For 9 films with (110) faces, the mean nearest-neighbour distance, surface energy and work function were calculated with PBEsol in VASP 6.6.1 and are given in the table.

| crystal | crystal structure | film | mean nearest-neighbour distance (Å) | surface energy (J/m²) | work function (eV) |
|---|---|---|---|---|---|
| CeS(110) | rock salt | 7.9 Å | 2.75 | 1.42 | 2.42 |
| TaNbC2(110) | P4/mmm | 6.7 Å | 2.15 | 1.75 | 3.57 |
| Al7Co(110) | P2/m | 12.1 Å | 2.57 | 0.91 | 4.09 |
| TaAs(110) | I4_1md | 3.6 Å | 2.54 | 2.01 | 4.35 |
| WSiGe(110) | P4/mmm | 9.2 Å | 2.55 | 2.19 | 4.50 |
| LaGaSb2(110) | C222_1 | 4.3 Å | 2.76 | 0.88 | 4.55 |
| GaN(110) | rock salt | 7.5 Å | 2.03 | 2.03 | 4.74 |
| WMoSi4(110) | Cmme | 5.9 Å | 2.42 | 2.75 | 4.91 |
| FeCo(110) | CsCl type | 5.9 Å | 2.39 | 2.65 | 4.98 |

Where the surface energy is higher, the work function is mostly larger too. TaNbC2(110) and LaGaSb2(110) do not fit. The surface energy is higher for TaNbC2(110) (1.75 J/m² against 0.88 J/m²), while the work function of TaNbC2(110) is smaller (3.57 eV against 4.55 eV). Work function ranges from 2.42 eV for CeS(110) to 4.98 eV for FeCo(110).